**Calculated density, elastic constant C44 and mean nearest-neighbour distance of crystals of space group P6_3mc**

The table lists the calculated density, elastic constant C44 and mean nearest-neighbour distance of 17 crystals of space group P6_3mc. All values were obtained with PET-MAD-S 1.6 in UPET.

```
crystal    density (g/cm³)  C44 (GPa)  mean nearest-neighbour distance (Å)
ScAuC                 9.31         58                                2.353
BeAuSb                8.87         20                                2.475
NbMoCN                8.29        188                                2.189
HgZnTe2               6.78         17                                2.696
SnC                   6.75         73                                2.184
SiSnC2                5.39        103                                1.953
MoSiC2                5.33         73                                1.923
TiNbAlC               5.29        137                                2.313
ZrTiC2                5.08         93                                2.087
CaGa2GeTe             4.81         25                                2.668
Ti2VSiC2              4.80        164                                2.160
RbSnAs                4.61         17                                2.966
MgZnSe2               4.19         18                                2.488
SiGe                  3.91         42                                2.395
NaCdP                 3.65          7                                2.652
Al5AsC3               3.34         55                                2.046
LiAlPI                3.02          4                                2.405
```

The elastic constant C44 is highest for NbMoCN (188 GPa) and lowest for LiAlPI (4 GPa). The elastic constants C44 and mean nearest-neighbour distances in the table are broadly anticorrelated: crystals with a higher elastic constant C44 mostly show a smaller mean nearest-neighbour distance. One deviation from the trend is found when NbMoCN is compared with MoSiC2: with a higher elastic constant C44 (188 GPa against 73 GPa), NbMoCN nevertheless has a mean nearest-neighbour distance that is larger (2.189 Å against 1.923 Å). A further exception is found for TiNbAlC and Al5AsC3: TiNbAlC has the higher elastic constant C44 of the two (137 GPa against 55 GPa), yet its mean nearest-neighbour distance (2.313 Å) is larger than that of Al5AsC3 (2.046 Å). Averaged over the 9 crystals that contain carbon, the elastic constant C44 is 105 GPa. For the other crystals, the average is 19 GPa.